### Work function and mean nearest-neighbour distance for a set of films that contain silicon

Calculations with CP2K 2026.2 at the PBE level furnish the work function and mean nearest-neighbour distance of the 8 films that contain silicon collected in the following table.

```
crystal         crystal structure                     film  work function (eV)  mean nearest-neighbour distance (Å)
ZrTiSi2(010)                    –   8 Å, Zr at the surface                 3.4                               2.6330
WMoSi2Ge2(010)                  –   8 Å, Ge at the surface                 4.6                               2.6267
ZrSiS(100)                 P4/nmm                   12.4 Å                 4.6                               2.5749
WSi2(0001)                 P6_422                    4.4 Å                 4.5                               2.5431
WMoSi4(010)                     –   8 Å, Si at the surface                 4.5                               2.5416
AlNi2Si(110)                    –   8 Å, Si at the surface                 4.9                               2.4516
PdSi(100)                       –  11 Å, Si at the surface                 4.8                               2.4390
PdIrSi2(100)               Pmn2_1                    5.2 Å                 4.8                               2.3759
```

Of the crystals in the table, ZrTiSi2(010) has the largest mean nearest-neighbour distance, at 2.6330 Å, and PdIrSi2(100) the smallest, at 2.3759 Å. The mean nearest-neighbour distance and the work function broadly move in opposite directions: where the one is larger, the other is usually smaller. The tendency does not hold for WMoSi2Ge2(010) and WSi2(0001). Although the mean nearest-neighbour distance of WMoSi2Ge2(010) is larger (2.6267 Å as against 2.5431 Å), its work function of 4.6 eV is larger than the 4.5 eV of WSi2(0001). A similar mean nearest-neighbour distance does not guarantee a similar work function: ZrTiSi2(010) (2.6330 Å) and WMoSi2Ge2(010) (2.6267 Å) have work functions of 3.4 eV and 4.6 eV respectively.